**Crystals of space group P4/mbm: volume per atom, density and formation energy**

For 11 crystals of space group P4/mbm I calculated the volume per atom, density and formation energy with r2SCAN, using GPAW, and collected the results in the table below. The mean atomic mass column needs no calculation at all, since the formula fixes it.

| crystal | volume per atom (Å³) | mean atomic mass (u) | density (g/cm³) | formation energy (eV/atom) |
|---|---|---|---|---|
| Ti3Si2 | 15.2 | 40.0 | 4.4 | −0.803 |
| Lu2Pd2Sn | 20.8 | 136.3 | 10.9 | −0.957 |
| YB4 | 10.1 | 26.4 | 4.3 | −0.670 |
| MgSc2Ga2 | 20.0 | 50.7 | 4.2 | −0.576 |
| Mo3B2 | 11.4 | 61.9 | 9.0 | −0.397 |
| KBaI3 | 55.3 | 111.4 | 3.3 | −1.974 |
| Lu2Pd2Pb | 21.3 | 154.0 | 12.0 | −0.886 |
| LuB4 | 9.7 | 43.6 | 7.4 | −0.599 |
| KSrI3 | 48.8 | 101.5 | 3.5 | −1.962 |
| Li2Pb5 | 26.8 | 150.0 | 9.3 | −0.173 |
| Hf3Si2 | 18.0 | 118.3 | 10.9 | −0.845 |

In this set, KBaI3 has the largest volume per atom, 55.3 Å³, and LuB4 the smallest, 9.7 Å³. As a rough rule, crystals with a larger volume per atom here also tend to have a higher mean atomic mass, though not in every case. For KBaI3 and Lu2Pd2Pb, the volume per atom is 55.3 Å³ and 21.3 Å³, and the mean atomic mass is 111.4 u and 154.0 u. Here the crystal with the larger volume per atom has the lower mean atomic mass, against the tendency. The mean volume per atom is 10.4 Å³ for the 3 crystals that contain boron and 28.3 Å³ for all the others.